Calculated ionisation energy, minimum direct gap and surface energy of films that contain tellurium

Calculations with PBEsol in GPAW give the ionisation energy, minimum direct gap and surface energy of the 13 films that contain tellurium collected in the table.

```
crystal           crystal structure    film  ionisation energy (eV)  minimum direct gap (eV)  surface energy (J/m²)
PbTe(010)                 NiAs type  11.6 Å                   4.576                      0.2                   0.33
Bi2TeSe(11-20)                 R-3m   4.7 Å                   4.490                      0.3                   0.40
Mg3Te2S(11-20)                P-3m1  10.0 Å                   4.692                      0.5                   0.60
Ge2SnTe3(010)                    Cm   4.2 Å                   4.419                      0.6                   0.27
Sc2GeTe4(100)                 I-4m2   8.8 Å                   4.682                      0.6                   0.36
LiAuTe4(010)                   P2/c  13.1 Å                   4.216                      0.8                   0.28
AlInTeC(11-20)                  R3m   7.7 Å                   4.916                      1.1                   0.76
Hg3Te2S(11-20)                 P3m1   4.5 Å                   5.192                      1.3                   0.12
YAgTe2(100)                 P-42_1m   6.9 Å                   5.384                      1.3                   0.42
Bi3SbTe4Se2(010)                 Cm   4.3 Å                   4.909                      1.4                   0.29
Cd3Te2Se(100)                  Imm2   6.8 Å                   5.362                      1.5                   0.31
AgInTe2(11-20)                 R-3m   4.2 Å                   5.374                      1.8                   0.26
MgTe(11-20)                wurtzite  20.5 Å                   5.893                      2.5                   0.34
```

- As a rule, though not always, the crystals whose ionisation energy is higher are also those whose minimum direct gap is larger.
- Compare PbTe(010) with LiAuTe4(010). The ionisation energy of PbTe(010) is 4.576 eV, that of LiAuTe4(010) 4.216 eV, and yet the minimum direct gap of PbTe(010) (0.2 eV) is smaller than that of LiAuTe4(010) (0.8 eV).
- The highest ionisation energy in the table belongs to MgTe(11-20), at 5.893 eV, and the lowest to LiAuTe4(010), at 4.216 eV.